**Computed band gaps for a set of crystals of space group P31m**

We calculate the band gaps of 13 crystals of space group P31m with r2SCAN, using VASP, and collect the results in the table below. A separate PBEsol relaxation fixed the crystal structures before this step. The mean atomic mass is not a result of the calculations. It follows directly from the formula.

```
crystal      mean atomic mass (u)  band gap (eV)
Al5GaAs6                    54.51          1.700
Al5GaN6                     24.06          4.393
YGa3In2N6                   50.98          1.427
Al5GaP6                     32.54          2.050
Y2Ga3InN6                   48.82          1.363
SiGe5C6                     38.61          0.828
Hf3W2MoC3N3                 89.76          0.000
TaNbCN                      74.97          0.000
Hf3WMo2C3N3                 82.44          0.000
K3Nb3B2O12                  30.48          2.777
Mg2Zn9SnO12                 39.49          0.679
TaNb2V3N6                   50.30          0.000
Al5GaSb6                    77.93          0.991
```

You can see a tendency for the mean atomic mass to be lower where the band gap is larger. Compare Al5GaAs6 and SiGe5C6: the band gap is 1.700 eV for Al5GaAs6 and 0.828 eV for SiGe5C6, while the mean atomic mass is 54.51 u and 38.61 u. So Al5GaAs6 has the larger band gap but a higher mean atomic mass. Split the table into the 4 crystals that contain carbon and the rest. The mean band gap is 0.207 eV in the first group and 1.709 eV in the second. Go down the group in Al5GaN6 4.393 eV, Al5GaP6 2.050 eV, Al5GaAs6 1.700 eV, Al5GaSb6 0.991 eV, and the band gap decreases each time.